This table summarises the density of states near the Fermi level and surface energy of 8 films with (11-20) faces that contain gold. Each value comes from a PBE calculation run in GPAW.

<table>
<tr><th>crystal</th><th>crystal structure</th><th>film</th><th>DOS within 0.2 eV of the Fermi level (states/eV per atom)</th><th>surface energy (J/m²)</th></tr>
<tr><td>InAgAu3(11-20)</td><td>P3m1</td><td>6.9 Å</td><td>0.41</td><td>0.65</td></tr>
<tr><td>InCuAuSb(11-20)</td><td>P3m1</td><td>6.5 Å</td><td>0.55</td><td>0.66</td></tr>
<tr><td>InNiAuSn(11-20)</td><td>P3m1</td><td>6.3 Å</td><td>0.56</td><td>0.82</td></tr>
<tr><td>AuSbTe2(11-20)</td><td>R3m</td><td>8.3 Å</td><td>0.57</td><td>0.27</td></tr>
<tr><td>NiAuSn2(11-20)</td><td>P-3m1</td><td>12.5 Å</td><td>0.60</td><td>0.85</td></tr>
<tr><td>YAuGe(11-20)</td><td>P6_3mc</td><td>6.7 Å</td><td>0.63</td><td>1.24</td></tr>
<tr><td>AuPd(11-20)</td><td>R-3m</td><td>7.2 Å</td><td>0.77</td><td>1.23</td></tr>
<tr><td>ScGaAu(11-20)</td><td>P6_3mc</td><td>4.4 Å</td><td>1.02</td><td>1.21</td></tr>
</table>

As a rule, though not in every case, the density of states near the Fermi level is higher where the surface energy is higher. For InCuAuSb(11-20) and AuSbTe2(11-20) the pattern is reversed: InCuAuSb(11-20) has the higher surface energy (0.66 J/m² vs 0.27 J/m²) but the lower density of states near the Fermi level (0.55 states/eV per atom vs 0.57 states/eV per atom).